I run r2SCAN calculations in GPAW for 16 crystals of two elements, and the table shows the resulting densities of states at the Fermi level. For the structures, I rely on relaxations done with PBEsol before the present calculations. The mean atomic mass is not a calculated result. It follows from the formula alone.

| crystal | mean atomic mass (u) | DOS at the Fermi level (states/eV per atom) |
|---|---|---|
| TiC (P6_3mc) | 29.94 | 0.112 |
| TiSi (Pnma) | 37.98 | 0.229 |
| NiSi2 (fluorite) | 38.29 | 0.270 |
| CoSi (Pmmn) | 43.51 | 0.348 |
| CoSi (rock salt) | 43.51 | 0.617 |
| CoSi (P6_3/mmc) | 43.51 | 0.819 |
| Sn3C5 (P-43m) | 52.02 | 0.115 |
| CaGa2 (I4_1/amd) | 59.84 | 0.469 |
| CaGa2 (R-3m) | 59.84 | 0.540 |
| Ga2Se3 (R-3c) | 75.27 | 0.010 |
| Ge5Sn3 (P-43m) | 89.91 | 0.025 |
| BaGe (Cmcm) | 104.98 | 0.269 |
| VW (Cmmm) | 117.39 | 0.902 |
| Ta2C (CdI2 type) | 124.64 | 0.225 |
| AlW3 (Fm-3m) | 144.63 | 0.797 |
| SrAu5 (P6/mmm) | 178.75 | 0.339 |

Here the density of states at the Fermi level and the mean atomic mass seem unrelated, at least in any way the table makes clear. The crystals that contain carbon (3 of them) have a mean density of states at the Fermi level of 0.151 states/eV per atom, the others one of 0.433 states/eV per atom.